### Calculated formation energy, density and volume per atom for crystals of space group R-3m that contain lead

We calculated the formation energy, density and volume per atom of 16 crystals of space group R-3m that contain lead with PET-OMAD-S. The calculations were run in UPET 0.3.1, and the results are collected in the table below. The mean atomic mass is not a result of the calculations. It follows directly from the chemical formula.

| crystal | mean atomic mass (u) | formation energy (eV/atom) | density (g/cm³) | volume per atom (Å³) |
|---|---|---|---|---|
| Pb4Te3Se | 161.32 | −0.41 | 8.33 | 32.1 |
| CdPb3Te4 | 155.55 | −0.34 | 8.15 | 31.7 |
| SrPb3 | 177.30 | −0.38 | 9.62 | 30.6 |
| CdPbTe2 | 143.70 | −0.32 | 7.97 | 29.9 |
| SrPbSe2 | 113.19 | −1.28 | 6.41 | 29.3 |
| ZnPbTe2 | 131.94 | −0.25 | 7.96 | 27.5 |
| Ca4Au2PbBi | 121.30 | −0.74 | 7.73 | 26.1 |
| GaPb | 138.46 | 0.12 | 9.18 | 25.1 |
| MgPbSe2 | 97.36 | −0.87 | 6.66 | 24.3 |
| CaPbS2 | 77.85 | −1.36 | 5.34 | 24.2 |
| CdPb3S4 | 107.78 | −0.54 | 7.43 | 24.1 |
| MgPb3S4 | 96.77 | −0.75 | 6.82 | 23.6 |
| ZnPbSe2 | 107.63 | −0.45 | 7.80 | 22.9 |
| ZnPbS2 | 84.17 | −0.52 | 6.89 | 20.3 |
| Pb2HN | 107.35 | 0.49 | 10.37 | 17.2 |
| Zr2AlRh4Pb | 103.53 | −0.75 | 10.45 | 16.5 |

Broadly, the mean atomic mass follows the volume per atom: a larger volume per atom mostly goes with a higher mean atomic mass. One exception is CaPbS2. Its volume per atom is larger than that of Pb2HN (24.2 Å³ against 17.2 Å³), yet its mean atomic mass is lower (77.85 u against 107.35 u).